### Calculated density and mean nearest-neighbour distance for crystals that contain platinum

For 6 crystals that contain platinum, the density and mean nearest-neighbour distance were calculated with PBEsol using SIESTA, and the results are given below.

```json
[
  {"crystal": "CoNi6PtSi8", "structure": "Pm", "density (g/cm³)": 7.091, "mean nearest-neighbour distance (Å)": 2.286},
  {"crystal": "Al4Ni3Pt", "structure": "Cmmm", "density (g/cm³)": 7.955, "mean nearest-neighbour distance (Å)": 2.510},
  {"crystal": "AgPt3", "structure": "Cmmm", "density (g/cm³)": 18.819, "mean nearest-neighbour distance (Å)": 2.749},
  {"crystal": "In3Pt2", "structure": "P-3m1", "density (g/cm³)": 12.160, "mean nearest-neighbour distance (Å)": 2.735},
  {"crystal": "Pd3PtGe4", "structure": "Pm", "density (g/cm³)": 10.369, "mean nearest-neighbour distance (Å)": 2.501},
  {"crystal": "PtTe2", "structure": "Pa-3", "density (g/cm³)": 10.221, "mean nearest-neighbour distance (Å)": 2.735}
]
```

Crystals with a larger mean nearest-neighbour distance mostly had a higher density as well. Al4Ni3Pt and Pd3PtGe4 did not follow this tendency. Al4Ni3Pt had the larger mean nearest-neighbour distance of the two (2.510 Å against 2.501 Å), but its density of 7.955 g/cm³ was lower than the 10.369 g/cm³ of Pd3PtGe4. At 18.819 g/cm³, AgPt3 showed the highest density of the table. CoNi6PtSi8 showed the lowest density, at 7.091 g/cm³. Although AgPt3 and PtTe2 were nearly matched in mean nearest-neighbour distance (2.749 Å against 2.735 Å), the density came out at 18.819 g/cm³ for AgPt3 and 10.221 g/cm³ for PtTe2.